### Effective hole mass and effective electron mass of crystals of space group Pm that contain tellurium

The table below lists the effective hole mass and effective electron mass of 15 crystals of space group Pm that contain tellurium, all calculated with GLLB-SC in GPAW 26.7.0. A prior relaxation with rev-vdW-DF2 fixes the crystal structures used here.

| crystal | hole mass (mₑ) | electron mass (mₑ) |
|---|---|---|
| Mo4TeSe4S3 | 1.149 | 0.66 |
| Ge8Te4Se3S | 0.266 | 0.25 |
| Mo4Te2Se3S3 | 1.216 | 0.58 |
| Ge2Bi3SbTe8 | 0.096 | 0.14 |
| Ge8Te2Se5S | 0.463 | 0.24 |
| Mo4Te5S3 | 1.734 | 0.61 |
| Ge2Pb2TeSe3 | 0.257 | 0.31 |
| Sn2BiSb3Te8 | 0.071 | 0.12 |
| Mo4Te4SeS3 | 1.677 | 0.61 |
| Ge2Sn2TeSe2S | 0.383 | 0.49 |
| Ge3PbTeSe2S | 0.487 | 0.36 |
| Ge8TeSe4S3 | 0.485 | 0.26 |
| Ge4Sn4Te2Se5S | 0.352 | 0.29 |
| Sn4TeSeS2 | 0.412 | 0.25 |
| W2Mo2Te6SeS | 2.904 | 0.56 |

The effective electron mass ranges from 0.12 mₑ for Sn2BiSb3Te8 up to 0.66 mₑ for Mo4TeSe4S3. Crystals with a larger effective hole mass mostly have a larger effective electron mass as well. Compare Ge8Te2Se5S with Ge2Pb2TeSe3. The effective hole mass is larger for Ge8Te2Se5S, 0.463 mₑ against 0.257 mₑ, and still the effective electron mass of Ge8Te2Se5S is smaller: 0.24 mₑ against 0.31 mₑ. Split the table in two: 5 crystals contain molybdenum and average an effective electron mass of 0.60 mₑ, and the remaining ones average 0.27 mₑ.